A table of minimum direct gap, formation energy and density for crystals that contain hafnium

The table below lists the minimum direct gap, formation energy and density of 11 crystals that contain hafnium, and every value in it was calculated with PBE+D3(BJ) in GPAW 26.7.0.

```
crystal    structure  minimum direct gap (eV)  formation energy (eV/atom)  density (g/cm³)
HfSnF8            P2                      4.1                     -2.9825            5.458
HfCl4           C2/c                      3.8                     -1.9599            3.929
HfTiN2Cl2       Pmm2                      1.0                     -1.7262            5.034
HfS2          P6_3mc                      1.9                     -1.6980            6.115
Zr2HfSeS5       P3m1                      1.0                     -1.6363            5.014
ZrHfTiS6        P3m1                      0.4                     -1.5833            4.593
HfTiBr8           P2                      1.8                     -1.5285            4.674
ZrHfSe3S        P3m1                      0.9                     -1.4297            6.316
Hf2Se3S        P-3m1                      1.2                     -1.4262            7.366
ZrHf4Se10       C2/m                      0.2                     -1.3385            7.275
HfPtSe2S2         Pm                      0.7                     -0.8908            7.860
```

Of all the crystals listed, HfPtSe2S2 has the highest density (7.860 g/cm³) and HfCl4 the lowest (3.929 g/cm³). As a rule of thumb for this table, a higher density mostly comes with a higher formation energy, even if not every pair of crystals follows it. An exception can be found in HfSnF8 and ZrHfTiS6. With 5.458 g/cm³, HfSnF8 has a higher density than ZrHfTiS6 with 4.593 g/cm³, yet its formation energy (-2.9825 eV/atom) is lower than the formation energy of ZrHfTiS6 (-1.5833 eV/atom).